## Calculated band gaps for crystals of space group R32

For 16 crystals of space group R32 I calculated the band gaps with HSE06 in the unnamed plane-wave code. The results are in the table that follows. Structural relaxation was done separately, with PBEsol, before the calculations reported here. I derived the mean atomic mass from each formula. It is not an output of the calculations.

```
crystal,mean atomic mass (u),band gap (eV)
LaIn2SbO6,59,2.2
SrLaFe2O6,43,0.0
GaInO3,47,3.3
In5Sn,115,0.0
YInO3,50,4.2
SrSc2TiO6,32,3.6
BaSc2B2O7,30,5.8
BaAl2B2O7,27,6.4
LaFe2PbO6,55,0.0
InFeO3,44,3.2
SrHfAl2O6,42,5.4
YGaO3,41,5.0
YAlO3,33,5.9
LiTa2AgO6,57,3.4
SrSc2SnO6,39,2.8
BaLaFe2O6,48,0.0
```

Crystals with a higher mean atomic mass tend to have a smaller band gap, though not in every case. An example against the trend: LiTa2AgO6 has a higher mean atomic mass than SrLaFe2O6, 57 u compared with 43 u, and still a larger band gap, 3.4 eV compared with 0.0 eV. Taking only the 4 crystals that contain lanthanum, I get a mean band gap of 0.6 eV, compared with 4.1 eV for all other entries. Along the series YAlO3 5.9 eV, YGaO3 5.0 eV, YInO3 4.2 eV, only one element changes, moving down its group, and the band gap falls at every step.